# Computed Debye temperature, Young's modulus and mean nearest-neighbour distance for a set of crystals of space group P4/nmm

Calculations with MACE-MPA-0 in MACE 0.3.16 give the Debye temperature, Young's modulus and mean nearest-neighbour distance of the 16 crystals of space group P4/nmm listed below.

```
crystal,elastic Debye temperature (K),Young's modulus (GPa),mean nearest-neighbour distance (Å)
TlAgTe,80.82,12.68,3.106
RbCuAgBr4,159.08,24.09,2.721
Cu2AuPdSn2,191.52,63.17,2.691
FeAgAs,247.29,79.26,2.452
CoAg,280.14,106.31,2.577
NbMo,348.88,181.55,2.777
ZrSiSe,457.73,189.10,2.708
Zn3SiO5,479.55,139.33,1.812
WO3,512.84,240.31,1.886
KSrZrNbO6,557.13,201.85,2.202
ZrSiS,602.45,263.08,2.618
ZrSiO,622.50,284.12,2.288
TiCrN2,646.59,248.78,2.063
HfTiC2,667.28,452.59,2.184
WMoSi4,671.20,461.82,2.610
ZrNbC2,723.61,447.14,2.260
```

The Debye temperature ranges from 80.82 K for TlAgTe to 723.61 K for ZrNbC2. In general, the Young's modulus is higher where the Debye temperature is higher, though not in every case.

Zn3SiO5 and NbMo go against the tendency. With 479.55 K against 348.88 K, the Debye temperature of Zn3SiO5 is higher, while its Young's modulus, 139.33 GPa, is lower than that of NbMo, 181.55 GPa. The series ZrSiO 622.50 K, ZrSiS 602.45 K, ZrSiSe 457.73 K replaces one element by the next one down its group. The Debye temperature decreases at every step.